A table of crystals of two elements with their density and volume per atom

Let us work through a set of 15 crystals of two elements. Their density and volume per atom were calculated with SIESTA at the optB88-vdW level and are listed below.

```json
[
  {"crystal": "Li2O (antifluorite)", "density (g/cm³)": 1.942, "volume per atom (Å³)": 8.5},
  {"crystal": "TiNi (CsCl type)", "density (g/cm³)": 6.549, "volume per atom (Å³)": 13.5},
  {"crystal": "Ta2C (CdI2 type)", "density (g/cm³)": 14.811, "volume per atom (Å³)": 14.0},
  {"crystal": "Ta2O5 (Cmmm)", "density (g/cm³)": 7.465, "volume per atom (Å³)": 14.0},
  {"crystal": "BAs (wurtzite)", "density (g/cm³)": 4.960, "volume per atom (Å³)": 14.3},
  {"crystal": "FePd3 (Cu3Au type)", "density (g/cm³)": 10.603, "volume per atom (Å³)": 14.7},
  {"crystal": "ZrC (zinc blende)", "density (g/cm³)": 5.173, "volume per atom (Å³)": 16.6},
  {"crystal": "Ag2Pt (CdI2 type)", "density (g/cm³)": 13.483, "volume per atom (Å³)": 16.9},
  {"crystal": "TaSi (P6_3/mmc)", "density (g/cm³)": 8.264, "volume per atom (Å³)": 21.0},
  {"crystal": "Na3As (Fm-3m)", "density (g/cm³)": 2.648, "volume per atom (Å³)": 22.6},
  {"crystal": "LuCd (CsCl type)", "density (g/cm³)": 9.967, "volume per atom (Å³)": 23.9},
  {"crystal": "LiBi (P4/mmm)", "density (g/cm³)": 7.346, "volume per atom (Å³)": 24.4},
  {"crystal": "KAs2 (cubic Laves)", "density (g/cm³)": 4.160, "volume per atom (Å³)": 25.1},
  {"crystal": "IrTe2 (CdI2 type)", "density (g/cm³)": 9.466, "volume per atom (Å³)": 26.2},
  {"crystal": "Se2C (P4_2/mnm)", "density (g/cm³)": 3.135, "volume per atom (Å³)": 30.0}
]
```

Comparing volume per atom with density, we find no clear relation between the two in this table. The density in g/cm³ equals 1.6605 times the mean atomic mass in u, divided by the volume per atom in Å³. A useful pair to look at is ZrC and Ag2Pt. With a volume per atom of 16.6 Å³ and 16.9 Å³ they are close, yet the density is 5.173 g/cm³ for ZrC and 13.483 g/cm³ for Ag2Pt.